# Point defects in crystals that contain cobalt compared by density of states near the Fermi level and maximum atomic spin moment

This table covers 9 point defects in crystals that contain cobalt. For each, it gives the density of states near the Fermi level and maximum atomic spin moment, calculated with PBE in VASP. All geometries had been optimized with PBEsol before this work.

```json
[
  {"crystal": "MnGaCo2", "crystal structure": "Heusler", "defect": "Fe-doped, cell of 32 atoms", "DOS within 0.4 eV of the Fermi level (states/eV per atom)": 0.6, "max. spin moment of an atom (μB)": 2.698},
  {"crystal": "Fe7Co4Ni3", "crystal structure": "P4/mmm", "defect": "14.3% Cu", "DOS within 0.4 eV of the Fermi level (states/eV per atom)": 0.9, "max. spin moment of an atom (μB)": 2.762},
  {"crystal": "Fe7Co", "crystal structure": "I4/mmm", "defect": "Co vacancy, −2.4% biaxial strain in the (001) plane, cell of 31 atoms", "DOS within 0.4 eV of the Fermi level (states/eV per atom)": 0.9, "max. spin moment of an atom (μB)": 2.342},
  {"crystal": "Fe6Co3Ni2Pd", "crystal structure": "Cmmm", "defect": "16.7% Ru", "DOS within 0.4 eV of the Fermi level (states/eV per atom)": 1.1, "max. spin moment of an atom (μB)": 2.615},
  {"crystal": "Co", "crystal structure": "fcc", "defect": "Co vacancy, cell of 26 atoms", "DOS within 0.4 eV of the Fermi level (states/eV per atom)": 1.1, "max. spin moment of an atom (μB)": 1.700},
  {"crystal": "Al2Co3Ir3", "crystal structure": "P-6m2", "defect": "11.1% Ni", "DOS within 0.4 eV of the Fermi level (states/eV per atom)": 1.2, "max. spin moment of an atom (μB)": 1.065},
  {"crystal": "CoRh", "crystal structure": "WC type", "defect": "12.5% Ni, +2% biaxial strain in the (0001) plane", "DOS within 0.4 eV of the Fermi level (states/eV per atom)": 1.2, "max. spin moment of an atom (μB)": 1.930},
  {"crystal": "TaNbCo4", "crystal structure": "F-43m", "defect": "Hf-doped, cell of 24 atoms", "DOS within 0.4 eV of the Fermi level (states/eV per atom)": 1.4, "max. spin moment of an atom (μB)": 0.302},
  {"crystal": "NbCo4W", "crystal structure": "F-43m", "defect": "V-doped, cell of 24 atoms", "DOS within 0.4 eV of the Fermi level (states/eV per atom)": 1.6, "max. spin moment of an atom (μB)": 0.695}
]
```

For density of states near the Fermi level, V-doped NbCo4W stands at the top with 1.6 states/eV per atom. Fe-doped MnGaCo2 stands at the bottom with 0.6 states/eV per atom. Crystals with a larger maximum atomic spin moment tend to have a lower density of states near the Fermi level. Compare Fe7Co4Ni3 with 14.3% Cu with Fe-doped MnGaCo2. The maximum atomic spin moment of Fe7Co4Ni3 with 14.3% Cu is larger, at 2.762 μB against 2.698 μB. But its density of states near the Fermi level is higher, at 0.9 states/eV per atom against 0.6 states/eV per atom.